**Calculated density of states near the Fermi level and distance to the site's neighbours for point defects in crystals that contain barium**

The table below lists 8 point defects in crystals that contain barium with their density of states near the Fermi level and distance to the site's neighbours, all calculated with PBEsol in VASP.

| crystal | crystal structure | defect | DOS within 0.4 eV of the Fermi level (states/eV per atom) | mean distance to neighbours (Å) |
|---|---|---|---|---|
| BaPd5 | P6/mmm | K-doped, cell of 36 atoms | 0.89 | 3.364 |
| BaFe2As2 | I4/mmm | Ca-doped, cell of 25 atoms | 0.81 | 3.593 |
| BaAg5 | P6/mmm | 10% Zn, −0.8% biaxial strain in the (0001) plane | 0.45 | 2.771 |
| BaHgPb | C2/m | 25% Sr | 0.36 | 3.821 |
| Ba2CuO3 | Immm | 16.7% N | 0.35 | 1.955 |
| BaMoO3 | cubic perovskite | 16.7% N | 0.33 | 1.921 |
| BaAl2In2 | Imm2 | 10% Si | 0.31 | 2.746 |
| BaCuO2 | Cmcm | 12.5% N | 0.30 | 1.829 |

- The highest density of states near the Fermi level in the table belongs to K-doped BaPd5 (0.89 states/eV per atom). The lowest density of states near the Fermi level belongs to BaCuO2 with 12.5% N (0.30 states/eV per atom).
- Crystals with a larger distance to the site's neighbours mostly have a higher density of states near the Fermi level as well, although this is a tendency rather than a strict rule.
- Not every pair follows this. Although BaHgPb with 25% Sr has a larger distance to the site's neighbours than K-doped BaPd5 (3.821 Å against 3.364 Å), its density of states near the Fermi level is lower (0.36 states/eV per atom against 0.89 states/eV per atom).